The table lists the formation energy, lattice parameter a and lattice parameter b of 16 crystals of space group P2/m that contain tellurium, all calculated with rVV10 in the unnamed plane-wave code.

| crystal | formation energy (eV/atom) | a (Å) | b (Å) |
|---|---|---|---|
| TiVTe4 | -0.44 | 6.5792 | 3.767 |
| HfPdTe4 | -0.43 | 6.1943 | 4.093 |
| As4Te4SeS | -0.06 | 6.9650 | 4.023 |
| HfPtTe2Se2 | -0.61 | 6.5065 | 3.897 |
| ZrTaTe4 | -0.53 | 6.7089 | 3.871 |
| Sb4Te4SeS | -0.20 | 7.3992 | 4.269 |
| Bi4Te4SeS | -0.31 | 7.5609 | 4.365 |
| HfPtTe4 | -0.45 | 6.3348 | 4.081 |
| Al2Si2TeS | -0.47 | 6.6978 | 3.905 |
| VPtTe4 | -0.25 | 5.9458 | 3.935 |
| VSnTe4 | -0.16 | 6.2331 | 3.871 |
| TaPtTe4 | -0.18 | 6.1576 | 3.951 |
| HfSnTe2Se2 | -0.58 | 6.9773 | 3.884 |
| TaSnTe4 | -0.18 | 6.4737 | 3.894 |
| TaMoTe4 | -0.13 | 6.3770 | 3.680 |
| ZrMoTe4 | -0.38 | 6.5659 | 3.799 |

Looking at formation energy, the range runs from -0.61 eV/atom for HfPtTe2Se2 up to -0.06 eV/atom for As4Te4SeS. Plot formation energy against lattice parameter a for this set and you get a scatter without an obvious trend. The mean formation energy is -0.52 eV/atom for the 4 crystals that contain hafnium and -0.27 eV/atom for all the others.